### Computed formation energy, volume per atom and net spin moment per atom for crystals that contain manganese

The formation energy, volume per atom and net spin moment per atom of the 13 crystals that contain manganese in the following table are calculated values, obtained with PBE+U as implemented in VASP. The mean atomic mass needs no calculation of the crystal and is obtained from the formula alone.

\begin{tabular}{lrrrr}
\hline
crystal & formation energy (eV/atom) & volume per atom (Å³) & mean atomic mass (u) & net moment per atom (μB) \\
\hline
RbMnBe3F9 (P-6c2) & -3.41 & 14.59 & 24 & 0.36 \\
BaMn3O6 (C2/m) & -2.21 & 12.26 & 40 & 1.10 \\
Hf2MnCuF11 (C2/m) & -3.54 & 14.78 & 46 & 0.33 \\
SrCa3Mn2O8 (P4mm) & -2.73 & 12.25 & 32 & 0.00 \\
Mn2Co3RuO8 (C2/m) & -1.59 & 11.16 & 37 & 0.50 \\
Mn3Al2InO9 (Cmc2\_1) & -2.32 & 10.76 & 32 & 0.00 \\
Li4Mn3NiO8 (C2/m) & -2.04 & 9.23 & 24 & 0.81 \\
CsMnBe3F9 (P-6c2) & -3.41 & 15.27 & 28 & 0.36 \\
Mn3Cu3O8 (R-3m) & -1.48 & 10.74 & 35 & 0.78 \\
Mn3FeSi2O8 (P2\_1) & -2.52 & 11.87 & 29 & 0.07 \\
MnNi5O8 (F-43m) & -1.17 & 10.34 & 34 & 0.93 \\
BaLu2MnF10 (I4/mmm) & -4.12 & 13.19 & 52 & 0.36 \\
KZr2MnF11 (P-1) & -3.79 & 16.04 & 32 & 0.33 \\
\hline
\end{tabular}

At one end of the range stands KZr2MnF11, whose volume per atom of 16.04 Å³ is the largest in the table, and at the other end Li4Mn3NiO8, with 9.23 Å³. There is a general tendency for the volume per atom to be smaller in crystals whose formation energy is higher. This is not without exceptions. CsMnBe3F9, whose formation energy of -3.41 eV/atom is higher than that of BaLu2MnF10 (-4.12 eV/atom), has a volume per atom of 15.27 Å³, which is larger than the 13.19 Å³ of BaLu2MnF10. BaMn3O6 and Mn3FeSi2O8 likewise depart from the tendency, since BaMn3O6 has the higher formation energy (-2.21 eV/atom versus -2.52 eV/atom) while its volume per atom of 12.26 Å³ is larger than the 11.87 Å³ found for Mn3FeSi2O8. Among the 5 crystals that contain fluorine, the volume per atom averages 14.77 Å³, whereas the others give a mean of 11.08 Å³.